This table holds degree of spin polarisation near the Fermi level and density of 7 crystals of three elements, each computed with PBE using VASP.

```
crystal  structure  degree of spin polarisation (%)  density (g/cm³)
MnRuSn4       I422                               24             8.68
TiVO4         Imm2                               95             3.95
GaFe3Bi       R-3m                                2             9.58
V2FeRu      P4/mmm                               42             8.38
NaFeSn    P6_3/mmc                               71             5.59
Sr2MnO3       Immm                               16             5.10
YHf2V         Pmm2                                8             9.20
```

The density is highest for GaFe3Bi and lowest for TiVO4, at 9.58 g/cm³ and 3.95 g/cm³. As a rule, though not without exceptions, a crystal with a higher degree of spin polarisation near the Fermi level has a lower density. The comparison between V2FeRu and Sr2MnO3 breaks the pattern. The degree of spin polarisation near the Fermi level is 42 % for V2FeRu and 16 % for Sr2MnO3, but the density of V2FeRu, 8.38 g/cm³, is higher than the 5.10 g/cm³ found for Sr2MnO3.

Densities here are likely slightly low, since PBE usually overestimates volumes a little.